For 7 antimony-doped crystals, the distance to the site's neighbours, change in volume per atom and maximum gap near the Fermi level were calculated with GFN1-xTB using tblite, and the values are given below.

| crystal | crystal structure | defect | mean distance to neighbours (Å) | change in volume (%) | max. gap near the Fermi level (eV) |
|---|---|---|---|---|---|
| TiS2 | I4_1/amd | Sb-doped, cell of 24 atoms | 2.527 | −4.1 | 0.3 |
| WMoSe4 | P-6m2 | Sb-doped, cell of 24 atoms | 2.786 | −2.8 | 0.4 |
| BAs | zinc blende | Sb-doped, cell of 32 atoms | 2.195 | 1.4 | 1.2 |
| Si4SnC5 | P3m1 | Sb-doped, cell of 70 atoms | 2.201 | 0.7 | 1.3 |
| SiC | P6_3mc | Sb-doped, +1.2% biaxial strain in the (0001) plane, cell of 32 atoms | 2.205 | 1.5 | 1.5 |
| Si7SnC8 | F-43m | Sb-doped, cell of 32 atoms | 2.131 | 1.2 | 2.0 |
| C | diamond | Sb-doped, cell of 32 atoms | 1.934 | 9.9 | 5.6 |

A tendency is seen for the distance to the site's neighbours to fall as the maximum gap near the Fermi level rises: a larger maximum gap near the Fermi level mostly goes with a smaller distance to the site's neighbours. Against the trend, a larger maximum gap near the Fermi level is found for Sb-doped SiC than for Sb-doped BAs (1.5 eV and 1.2 eV), whereas the distance to the site's neighbours of Sb-doped SiC is larger: 2.205 Å, compared with 2.195 Å. Averaged over the 4 crystals that contain carbon, the maximum gap near the Fermi level is 2.6 eV, while the remaining crystals average 0.6 eV. The smallest maximum gap near the Fermi level was calculated for Sb-doped TiS2 and the largest for Sb-doped C, with values of 0.3 eV and 5.6 eV respectively.